Computed density, formation energy and band gap for crystals of space group P31m

Listed below are the density, formation energy and band gap of 10 crystals of space group P31m, as calculated with r2SCAN in the unnamed code.

```
crystal        density (g/cm³)  formation energy (eV/atom)  band gap (eV)
Mg3Zn2CdSe3S3            3.791                      -1.229           2.37
Al3In3Sb2AsP3            4.420                      -0.336           0.44
Zn6Te3SeS2               5.186                      -0.687           0.84
AlGa2In3N6               6.205                      -0.442           0.95
Si9GeSn2                 3.461                       0.108           0.37
AlGa2In3P6               4.194                      -0.443           1.42
ZrTi2Zn3N6               5.789                      -1.046           1.69
AlGa3In2Sb6              5.341                      -0.217           0.00
AlGa2In3As6              5.194                      -0.413           0.45
Si2SnC                   4.457                       0.342           0.55
```

In most cases, the band gap is smaller where the formation energy is higher. The tendency does not hold for Si2SnC and Al3In3Sb2AsP3. With a formation energy of 0.342 eV/atom, Si2SnC exceeds Al3In3Sb2AsP3 (-0.336 eV/atom), but its band gap, 0.55 eV, is larger than that of Al3In3Sb2AsP3, 0.44 eV. A mean band gap of 1.63 eV is obtained for the 3 crystals that contain zinc, and one of 0.60 eV for the rest. The band gap is largest for Mg3Zn2CdSe3S3 (2.37 eV) and smallest for AlGa3In2Sb6 (0.00 eV). No steady rise or fall in the band gap is observed when a single element is replaced by its heavier group homologues (AlGa2In3N6 0.95 eV, AlGa2In3P6 1.42 eV, AlGa2In3As6 0.45 eV).